## Table of minimum direct gaps: crystals that contain arsenic

Calculated with HSE06 in VASP 6.6.1: minimum direct gaps of 8 crystals that contain arsenic. Geometries were taken from PBE relaxations done before these calculations. The mean atomic mass is not a calculated result. It follows from the formula.

```
crystal           minimum direct gap (eV)  mean atomic mass (u)
Al7Sb3As4 (R3m)                      1.25                    61
AlAuAsI (R3m)                        1.75                   106
GaIn2As3 (I-4m2)                     0.34                    87
BaSr2AsP (P4mm)                      1.94                    84
Mg2AsBr (R3m)                        0.82                    51
AlIn4As2P3 (R3m)                     1.02                    73
Al4SbAsP2 (Amm2)                     1.37                    46
Al3AsP2 (P3m1)                       3.14                    36
```

3.14 eV for Al3AsP2 is the largest minimum direct gap listed. The smallest is 0.34 eV, for GaIn2As3. Here the minimum direct gap varies without a clear connection to the mean atomic mass. Of the crystals listed, 4 contain phosphorus. For them the minimum direct gap averages 1.87 eV. The remaining crystals average 1.04 eV.